Computed minimum optical phonon frequency, Debye temperature, elastic constant C11 and formation energy, crystals that contain indium

Here we list 14 crystals that contain indium together with their minimum optical phonon frequency, Debye temperature, elastic constant C11 and formation energy. The values are results of PET-OMAD-S calculations that we run in UPET.

```
crystal            min. optical phonon at Γ (cm⁻¹)  elastic Debye temperature (K)  C11 (GPa)  formation energy (eV/atom)
Sc3InN4 (I4/mmm)                            169.10                          716.9      357.0                      −1.489
Sc2InN3 (I4/mmm)                            133.22                          664.8      381.7                      −1.304
Y2Sc2InN5 (R3m)                              86.69                          613.5      340.9                      −1.519
YScInN3 (P-3m1)                              73.01                          587.9      333.8                      −1.240
AlGa3InN5 (R3m)                              68.70                          559.4      302.0                      −0.606
Al2InAsP2 (I-4m2)                            73.48                          356.8      127.1                      −0.393
GaIn3P4 (P-43m)                              64.07                          302.9       95.6                      −0.239
CuInS2 (P-4m2)                               60.81                          268.6      118.3                      −0.509
In2BSb2P (I-4m2)                             50.80                          248.2       95.0                       0.183
In5Sb2P3 (I-4m2)                             33.87                          226.1       89.7                      −0.114
Ga6InSb7 (R3m)                               23.02                          223.9       82.9                      −0.108
CaInGe (P-62m)                               62.68                          215.9       71.0                      −0.490
In2BSb3 (I-4m2)                              36.86                          212.8       84.1                       0.265
In3SbAs2 (I-4m2)                             41.07                          210.1       82.7                      −0.143
```

The formation energy ranges from −1.519 eV/atom for Y2Sc2InN5 to 0.265 eV/atom for In2BSb3. Crystals with a higher formation energy mostly have a lower minimum optical phonon frequency. Compare Al2InAsP2 with AlGa3InN5: Al2InAsP2 has the higher formation energy, −0.393 eV/atom against −0.606 eV/atom, while its minimum optical phonon frequency of 73.48 cm⁻¹ is higher than the 68.70 cm⁻¹ of AlGa3InN5. For the 4 crystals that contain scandium, the mean formation energy is −1.388 eV/atom. For all others it is −0.215 eV/atom.

Whether all of these crystals can be made remains open, since calculations of this kind do not show it. Some exist only on paper.